The table lists shear modulus, lattice parameter c and lattice parameter b for 6 crystals of space group Pmn2_1, calculated at the r2SCAN level with VASP.

```
crystal  shear modulus (GPa)   c (Å)  b (Å)
AlInAs2                   36  5.8792   8.34
HgCdSe2                   14  6.1620   8.72
RuSbAs                   100  5.7041   6.46
Ag3PSe4                   13  6.6719   7.33
RuAsP                    134  5.2713   6.06
AlGaPN                    67  5.6921   6.14
```

As a rule, though not strictly, the lattice parameter c falls as the shear modulus rises in this table. The tendency does not hold for RuSbAs and AlGaPN. With a higher shear modulus (100 GPa against 67 GPa), RuSbAs still has a larger lattice parameter c (5.7041 Å against 5.6921 Å). The shear moduli span 13 GPa (Ag3PSe4) to 134 GPa (RuAsP). The 3 crystals that contain arsenic have a mean shear modulus of 90 GPa, the others one of 31 GPa.